# A table of maximum gap near the Fermi level and defect formation energy for point defects in crystals that contain mercury

The table lists the maximum gap near the Fermi level and defect formation energy of 6 point defects in crystals that contain mercury, calculated with PBE in Quantum ESPRESSO.

```
crystal       crystal structure                                                defect  max. gap near the Fermi level (eV)  defect formation energy (eV)
Mg2Cd3Hg3Se8               P222                     Se interstitial, cell of 33 atoms                               0.274                           1.2
ZnCd2HgTe4                  I-4                   Te-on-Hg antisite, cell of 40 atoms                               0.343                           1.5
Cd4HgS5                     R3m                     Hg interstitial, cell of 31 atoms                               0.464                           2.1
ZnCd2HgSe4                 P3m1  Se vacancy (next to 1 Cd and 3 Hg), cell of 31 atoms                               0.815                           1.4
Mg3HgSe2S2                 Pmm2                   Se-on-Hg antisite, cell of 32 atoms                               1.167                           1.8
Cd2HgCl6                      –    Cl vacancy (next to 3 Cd), sheet, cell of 26 atoms                               2.437                           2.7
```

The maximum gap near the Fermi level of the Cl vacancy in Cd2HgCl6, 2.437 eV, is the largest value in the table, and that of the Se interstitial in Mg2Cd3Hg3Se8, 0.274 eV, is the smallest. The defect formation energy and the maximum gap near the Fermi level tend to rise together: a higher defect formation energy usually goes with a larger maximum gap near the Fermi level. The Te-on-Hg antisite in ZnCd2HgTe4 goes against this tendency: its defect formation energy is higher than that of the Se vacancy in ZnCd2HgSe4 (1.5 eV against 1.4 eV), yet its maximum gap near the Fermi level is smaller (0.343 eV against 0.815 eV).